### Calculated formation energy and minimum direct gap for a set of crystals that contain phosphorus

The table lists formation energy and minimum direct gap for 12 crystals that contain phosphorus, calculated at the PBEsol level with the unnamed code.

| crystal | structure | formation energy (eV/atom) | minimum direct gap (eV) |
|---|---|---|---|
| AlGa5P6 | Cm | -0.437 | 1.69 |
| Al5GaAs3P3 | P3m1 | -0.472 | 1.48 |
| Al2InAs2P | P3m1 | -0.370 | 1.38 |
| Al4GaAs4P | R3m | -0.428 | 1.24 |
| AlGa3As2P2 | Cm | -0.395 | 1.17 |
| AlGaInP3 | P6_3mc | -0.362 | 1.01 |
| CuBiPCl | Pmn2_1 | -0.226 | 0.83 |
| AlBP2 | P-4m2 | -0.251 | 0.59 |
| SnPI | Cm | -0.084 | 0.51 |
| GaIn3P4 | R3m | -0.233 | 0.49 |
| Al3Sb2P | P3m1 | -0.203 | 0.31 |
| SiGe5P8 | Cc | 0.116 | 0.21 |

The minimum direct gap is largest for AlGa5P6, at 1.69 eV, and smallest for SiGe5P8, at 0.21 eV. Where the formation energy is higher, the minimum direct gap is usually smaller. The trend does not hold for AlGa5P6 and Al5GaAs3P3: with a higher formation energy (-0.437 eV/atom against -0.472 eV/atom), AlGa5P6 has a larger minimum direct gap (1.69 eV against 1.48 eV).